Minimum direct gap and lattice parameter a for a set of crystals with the half-Heusler structure

The table lists the minimum direct gap and lattice parameter a of 6 crystals with the half-Heusler structure. All values were calculated with vdW-DF-C09 in SIESTA.

```json
[
  {"crystal": "HfPtSi", "minimum direct gap (eV)": 2.106, "a (Å)": 6.0592},
  {"crystal": "LiZnN", "minimum direct gap (eV)": 0.602, "a (Å)": 4.8751},
  {"crystal": "HfNF", "minimum direct gap (eV)": 4.115, "a (Å)": 5.1327},
  {"crystal": "LiZnP", "minimum direct gap (eV)": 1.638, "a (Å)": 5.7156},
  {"crystal": "TiNF", "minimum direct gap (eV)": 2.317, "a (Å)": 4.8881},
  {"crystal": "ZrNF", "minimum direct gap (eV)": 3.696, "a (Å)": 5.1737}
]
```

The minimum direct gap is largest for HfNF, at 4.115 eV, and smallest for LiZnN, at 0.602 eV. Knowing the lattice parameter a of a crystal here says little about its minimum direct gap. With 4.8751 Å and 4.8881 Å, LiZnN and TiNF have almost equal lattice parameters a. Their minimum direct gaps, 0.602 eV and 2.317 eV, are clearly apart. Consider TiNF 2.317 eV, ZrNF 3.696 eV, HfNF 4.115 eV. Each step down the group brings a rise in the minimum direct gap. The 3 crystals that contain fluorine have a mean minimum direct gap of 3.376 eV. For the others, the mean is 1.449 eV.